**Table: density, formation energy and volume per atom for crystals that contain zirconium**

What follows are 8 crystals that contain zirconium with their density, formation energy and volume per atom. Every value comes from our own MACE-MPA-0 calculations in MACE 0.3.16.

```
crystal              density (g/cm³)  formation energy (eV/atom)  volume per atom (Å³)
ZrHfS4 (R-3m)                  6.004                     -1.3401                  18.3
SrCaZrTiO6 (Pmm2)              4.341                     -3.2938                  13.9
Zr2HfNbO8 (I-42m)              7.030                     -3.3006                  11.5
Na3Zr3In2C2 (P-4m2)            4.905                      0.1148                  20.2
ZrTaC2 (P2/m)                 10.223                     -0.8123                  12.0
Zr6Al2Co (P-62m)               6.085                     -0.3541                  20.0
BaZrGa2O6 (R32)                6.358                     -2.3975                  12.1
NaScZr2O6 (P4/mmm)             4.158                     -2.9026                  13.8
```

Of all the entries, Na3Zr3In2C2 has the highest formation energy, at 0.1148 eV/atom, and Zr2HfNbO8 has the lowest, at -3.3006 eV/atom. Where the volume per atom is larger, the formation energy is usually higher too. Take SrCaZrTiO6 (volume per atom 13.9 Å³, formation energy -3.2938 eV/atom) and ZrTaC2 (volume per atom 12.0 Å³, formation energy -0.8123 eV/atom). The first has the larger volume per atom, but its formation energy is lower, which goes against the trend. Split the table in two: the 4 crystals that contain oxygen average -2.9736 eV/atom in formation energy, and the rest average -0.5979 eV/atom. The volume per atom barely differs between ZrTaC2 (12.0 Å³) and BaZrGa2O6 (12.1 Å³). The formation energy does: -0.8123 eV/atom against -2.3975 eV/atom.